# Maximum zone-centre phonon frequency without LO shift, elastic constant C11, bulk modulus and shear modulus of crystals that contain nickel

The table lists the maximum zone-centre phonon frequency without LO shift, elastic constant C11, bulk modulus and shear modulus of 15 crystals that contain nickel, as calculated with MACE-MPA-0 in MACE 0.3.16.

```
crystal       structure  max. phonon at Γ, no LO shift (cm⁻¹)  C11 (GPa)  bulk modulus (GPa)  shear modulus (GPa)
TaNi3CuW            R3m                                   387      414.4              250.00                106.4
FeNi3Ir3Ge         P4mm                                   222      326.7              228.63                 90.0
Al5Ni2IrRu2        P4mm                                   373      313.5              193.85                104.7
Ni3Ge        Cu3Au type                                   256      267.7              188.72                 84.0
Co2NiCu           P-6m2                                   262      317.1              187.65                 79.4
Fe4Ni              I4/m                                   252      284.6              183.47                 75.9
AlNi2Si          P4/mmm                                   339      285.8              181.16                 44.1
GaNi5P           P4/mmm                                   379      243.4              177.73                 71.8
CoNiPd2            P3m1                                   264      262.9              164.91                 60.7
TiNiSi           P4/nmm                                   375      204.8              160.88                 73.5
Hf4Ni7Ge6         Im-3m                                   249      266.5              155.60                 80.1
MnAl5Co2Ni2      P4/mmm                                   347      236.0              153.36                 81.8
ZrAlNi2        P6_3/mmc                                   331      246.6              150.52                 70.2
AlNiCu2           F-43m                                   292      146.5              143.76                 36.2
NiTe          NiAs type                                   195      145.7               92.98                 35.3
```

Sorting by the maximum zone-centre phonon frequency without LO shift does not bring the shear modulus into any recognisable order. Al5Ni2IrRu2 and TiNiSi have nearly the same maximum zone-centre phonon frequency without LO shift (373 cm⁻¹ and 375 cm⁻¹), but their shear modulus differs clearly (104.7 GPa and 73.5 GPa). TaNi3CuW has the highest maximum zone-centre phonon frequency without LO shift of the table, 387 cm⁻¹, and NiTe the lowest, 195 cm⁻¹.